Below are 19 crystals of space group C2/m that contain tellurium. For each, the lattice parameter b and mean nearest-neighbour distance were calculated with MACE-MPA-0+D3(BJ), using MACE.

\begin{tabular}{lrr}
\hline
crystal & b (Å) & mean nearest-neighbour distance (Å) \\
\hline
K2LaYTe4 & 4.548 & 3.2023 \\
As2Te3 & 4.013 & 2.7567 \\
BiSbTe3 & 4.316 & 3.0507 \\
Bi2Sb2Te5S & 4.252 & 3.0122 \\
K2LaAlTe4 & 4.312 & 3.0614 \\
Bi2Sb2Te3Se3 & 4.212 & 2.9003 \\
P2TeO8 & 5.265 & 1.5755 \\
BiSbTeSe2 & 4.171 & 2.8841 \\
Bi4Sb2Te9 & 4.336 & 3.0623 \\
K2LaLuTe4 & 4.507 & 3.1671 \\
Bi4Te3S3 & 4.189 & 2.8743 \\
BiSbTe2Se & 4.232 & 3.0021 \\
Sb4Te3S3 & 4.098 & 2.7795 \\
Bi4AsTe4Cl & 4.298 & 3.0536 \\
K2LaScTe4 & 4.440 & 3.1186 \\
Sb4Te3Se3 & 4.159 & 2.8831 \\
GaTe & 4.088 & 2.5458 \\
W2TeSe3 & 3.329 & 2.5665 \\
Sb2Te3 & 4.308 & 2.9120 \\
\hline
\end{tabular}

Of all entries, K2LaYTe4 has the largest mean nearest-neighbour distance (3.2023 Å). At the other end stands P2TeO8, with 1.5755 Å. The lattice parameter b and the mean nearest-neighbour distance tend to rise together. Where the lattice parameter b is larger, the mean nearest-neighbour distance is mostly larger too. Not every pair follows this. P2TeO8 has a lattice parameter b of 5.265 Å, and BiSbTe2Se one of 4.232 Å. The mean nearest-neighbour distance of P2TeO8 is smaller, however, at 1.5755 Å compared with 3.0021 Å.